Below are calculated density of states near the Fermi level and work function for 9 films with (110) faces. The values come from rVV10 calculations run in VASP 6.6.1. Geometries were taken from a prior relaxation with PBE.

```
crystal        crystal structure    film  DOS within 0.2 eV of the Fermi level (states/eV per atom)  work function (eV)
TiN(110)               rock salt   9.0 Å                                                       0.43                3.39
TaVC2(110)                P4/mmm  10.9 Å                                                       0.56                4.10
MgRh(110)              CsCl type   6.6 Å                                                       0.93                4.58
AlFeCo2(110)              P4/mmm   8.1 Å                                                       0.63                4.95
TiMoSi4(110)                F222   6.1 Å                                                       0.64                4.41
ZrTiN2(110)               P4/mmm   8.9 Å                                                       0.53                2.59
AlGeAsSe(110)             P4/mmm  10.9 Å                                                       0.22                4.38
Hf2NiRu(110)             Heusler   9.1 Å                                                       0.75                4.26
CoPt(110)                 P4/mmm   5.7 Å                                                       1.50                5.33
```

The density of states near the Fermi level ranges from 0.22 states/eV per atom for AlGeAsSe(110) to 1.50 states/eV per atom for CoPt(110). The work function follows the density of states near the Fermi level in most cases: a higher density of states near the Fermi level, a larger work function. Compare TaVC2(110) and AlGeAsSe(110): density of states near the Fermi level 0.56 states/eV per atom and 0.22 states/eV per atom, work function 4.10 eV and 4.38 eV. Despite the higher density of states near the Fermi level, TaVC2(110) has the smaller work function.